Band gaps across a set of crystals that contain oxygen

We calculated the band gaps of 7 crystals that contain oxygen with HSE06, running the calculations in the unnamed code. The table gathers the results. The geometry of each crystal comes from an earlier relaxation with PBEsol, a separate method. The mean atomic mass is listed for convenience. It is taken from the formula, not from the calculations.

| crystal | band gap (eV) | mean atomic mass (u) |
|---|---|---|
| GdLu4Y3O12 (Pm) | 6.146 | 66 |
| Ba3ZrHf2O9 (P4/mmm) | 4.902 | 67 |
| BaSrTi2O6 (Cm) | 3.612 | 42 |
| BaSrTi2O6 (Fm-3m) | 3.315 | 42 |
| MnZnO3 (R32) | 3.034 | 34 |
| Zn2SnO3 (Imm2) | 0.559 | 50 |
| Hg2O (Pn-3m) | 0.000 | 139 |

Scanning the band gap column, you will find the largest value for GdLu4Y3O12, at 6.146 eV, and the smallest for Hg2O, at 0.000 eV. It is worth checking whether mean atomic mass and band gap are related. In this table they show no clear connection.